The table below lists the maximum zone-centre phonon frequency without LO shift and mean nearest-neighbour distance of 17 crystals that contain tellurium, all calculated with rVV10 in the unnamed code.

```
crystal     structure  max. phonon at Γ, no LO shift (cm⁻¹)  mean nearest-neighbour distance (Å)
BiTeI            P3m1                                 142.8                                3.172
Pb2Bi2Te5       P-3m1                                 128.9                                3.131
BiSbTe3          P2/m                                 146.0                                3.114
Sb4Te4SeS        P2/m                                 171.2                                3.018
YGe2SbTe5        P3m1                                 179.4                                3.016
Pb4Te2SeS          Pm                                 180.0                                3.008
Zr4Te7Se         P3m1                                 214.1                                2.918
Ga2Ge2Te5       P-3m1                                 163.5                                2.884
V2Ge2Te5        P-3m1                                 176.8                                2.867
Ga2GeTe4         R-3m                                 167.0                                2.854
GeSb2Te2S2        R3m                                 223.7                                2.849
ZnSnTeSe          R3m                                 197.9                                2.732
W3Te5S             Cm                                 339.9                                2.622
WTeS            P-6m2                                 383.1                                2.611
FeTe           P4/nmm                                 261.9                                2.597
Ga4Te3Se           Pm                                 267.4                                2.572
Te2C             Pbcn                                1060.2                                1.930
```

In these crystals, a larger mean nearest-neighbour distance generally goes along with a lower maximum zone-centre phonon frequency without LO shift. The trend does not hold for every pair. For Pb4Te2SeS the mean nearest-neighbour distance is 3.008 Å, larger than the 2.854 Å of Ga2GeTe4, but the maximum zone-centre phonon frequency without LO shift of Pb4Te2SeS is 180.0 cm⁻¹, which is higher than the 167.0 cm⁻¹ found for Ga2GeTe4.